## Computed data for point defects in crystals that contain arsenic: change in volume per atom and distance to the site's neighbours

Listed below are the change in volume per atom and distance to the site's neighbours of 12 point defects in crystals that contain arsenic. All values were calculated with PET-OMat-S+D3(BJ) in UPET.

```
crystal,crystal structure,defect,change in volume (%),mean distance to neighbours (Å)
Ga5BAs6,P3m1,"Ge-doped, cell of 48 atoms",2.1,2.438
GaAs,wurtzite,12.5% C,-7.6,2.048
Sb2AsS2,C2/m,"Te-doped, cell of 30 atoms",2.3,2.797
Al4AsP3,Pm,6.25% Ge,-0.3,2.384
In5As2P3,Imm2,10% Zn,-2.5,2.435
In2SbAs,P-4m2,6.25% Sn,0.4,2.685
GaIn2AsP2,Cm,"Pb-doped, cell of 36 atoms",0.9,2.663
Al5GaAs3P3,P3m1,"O-doped, cell of 36 atoms",-2.0,2.239
Al5As2P3,R3m,"Sn-doped, cell of 40 atoms",1.2,2.601
In6SbAs2P3,P3m1,"Sn-doped, cell of 36 atoms",1.3,2.755
InAs,zinc blende,"Na-doped, cell of 32 atoms",0.4,2.711
AlInAsP,P3m1,"25% Se, +1% biaxial strain in the (0001) plane",1.0,2.638
```

Crystals with a larger distance to the site's neighbours tend to have a larger change in volume per atom. Na-doped InAs runs against this tendency: its distance to the site's neighbours is larger than that of Ge-doped Ga5BAs6 (2.711 Å vs. 2.438 Å), but its change in volume per atom is smaller (0.4 % vs. 2.1 %). The same holds for In2SbAs with 6.25% Sn and Sn-doped Al5As2P3: although the distance to the site's neighbours of In2SbAs with 6.25% Sn (2.685 Å) is larger than that of Sn-doped Al5As2P3 (2.601 Å), the change in volume per atom of In2SbAs with 6.25% Sn (0.4 %) is smaller than that of Sn-doped Al5As2P3 (1.2 %). The distance to the site's neighbours of Ge-doped Ga5BAs6 (2.438 Å) is close to that of In5As2P3 with 10% Zn (2.435 Å), whereas their change in volume per atom differs clearly, at 2.1 % and −2.5 %.